The table lists mean nearest-neighbour distance and minimum direct gap for 12 crystals that contain sulfur. All values were calculated with PBE in VASP.

```json
[
  {"crystal": "KAg2PS4", "structure": "I-42m", "mean nearest-neighbour distance (Å)": 2.3450, "minimum direct gap (eV)": 2.036},
  {"crystal": "CdSO4", "structure": "Pmn2_1", "mean nearest-neighbour distance (Å)": 1.6218, "minimum direct gap (eV)": 3.222},
  {"crystal": "HfSnS4", "structure": "I-4", "mean nearest-neighbour distance (Å)": 2.4101, "minimum direct gap (eV)": 1.633},
  {"crystal": "Pb3SeS2", "structure": "Imm2", "mean nearest-neighbour distance (Å)": 2.9883, "minimum direct gap (eV)": 0.479},
  {"crystal": "Ba2TaSbS6", "structure": "R-3", "mean nearest-neighbour distance (Å)": 2.6184, "minimum direct gap (eV)": 0.691},
  {"crystal": "Cd2Pb3SeS4", "structure": "R3m", "mean nearest-neighbour distance (Å)": 2.8766, "minimum direct gap (eV)": 0.858},
  {"crystal": "SbAsTe2S", "structure": "C2/m", "mean nearest-neighbour distance (Å)": 2.6978, "minimum direct gap (eV)": 0.452},
  {"crystal": "CdPbS2", "structure": "I4/mcm", "mean nearest-neighbour distance (Å)": 2.7494, "minimum direct gap (eV)": 0.171},
  {"crystal": "KLiZrS3", "structure": "Cmcm", "mean nearest-neighbour distance (Å)": 2.5204, "minimum direct gap (eV)": 1.591},
  {"crystal": "HfSn3S8", "structure": "R-3m", "mean nearest-neighbour distance (Å)": 2.5848, "minimum direct gap (eV)": 0.804},
  {"crystal": "Mg2Zn4SeS5", "structure": "P3m1", "mean nearest-neighbour distance (Å)": 2.3938, "minimum direct gap (eV)": 1.775},
  {"crystal": "CuBiS2", "structure": "Pnma", "mean nearest-neighbour distance (Å)": 2.3890, "minimum direct gap (eV)": 0.652}
]
```

Sort the crystals by minimum direct gap. The mean nearest-neighbour distance then mostly falls along the list. So a larger minimum direct gap tends to go with a smaller mean nearest-neighbour distance. The tendency does not hold for Cd2Pb3SeS4 and CuBiS2. The minimum direct gap is 0.858 eV for Cd2Pb3SeS4 and 0.652 eV for CuBiS2. The mean nearest-neighbour distance is 2.8766 Å for Cd2Pb3SeS4 and 2.3890 Å for CuBiS2, so larger for Cd2Pb3SeS4. Pb3SeS2 and CdPbS2 are another exception. The minimum direct gap of Pb3SeS2 is larger, 0.479 eV against 0.171 eV. Yet its mean nearest-neighbour distance is larger: 2.9883 Å against 2.7494 Å.